In the following table you will find 17 crystals that contain aluminium together with their band gap, volume per atom and density. All of these numbers were calculated with PW91 in Quantum ESPRESSO.

| crystal | structure | band gap (eV) | volume per atom (Å³) | density (g/cm³) |
|---|---|---|---|---|
| Al3AsP2 | P3m1 | 1.39 | 21.69 | 2.779 |
| Ta3Al5 | Pmmm | 0.00 | 16.42 | 8.567 |
| NbAl3 | I4/mmm | 0.00 | 16.01 | 4.509 |
| AlCu | NiAs type | 0.00 | 15.57 | 4.829 |
| YAlN2 | P4/mmm | 0.32 | 12.26 | 4.873 |
| AlRu | CsCl type | 0.00 | 13.55 | 7.846 |
| AlPt | P2_13 | 0.00 | 14.84 | 12.425 |
| Al3BN4 | P-43m | 3.40 | 9.40 | 3.265 |
| AlInAs2 | P-4m2 | 0.48 | 26.22 | 4.618 |
| AlTl3 | P-6m2 | 0.00 | 28.31 | 9.388 |
| Al2Ru3Si | P-3m1 | 0.00 | 13.15 | 8.105 |
| AlInP2 | P-4m2 | 1.53 | 23.47 | 3.604 |
| AlBN2 | P-4m2 | 3.10 | 8.20 | 3.332 |
| AlP | zinc blende | 1.64 | 20.84 | 2.309 |
| Al2SbP | P-4m2 | 0.65 | 25.08 | 3.421 |
| SrAl2Ge2 | P-3m1 | 0.00 | 23.50 | 4.053 |
| AlInAsP | Pmm2 | 0.88 | 24.80 | 4.146 |

As far as this table goes, the volume per atom does not follow the band gap in any recognisable way. The mean volume per atom is 9.95 Å³ for the 3 crystals that contain nitrogen and 20.25 Å³ for all other crystals here. The volume per atom ranges from 8.20 Å³ for AlBN2 to 28.31 Å³ for AlTl3.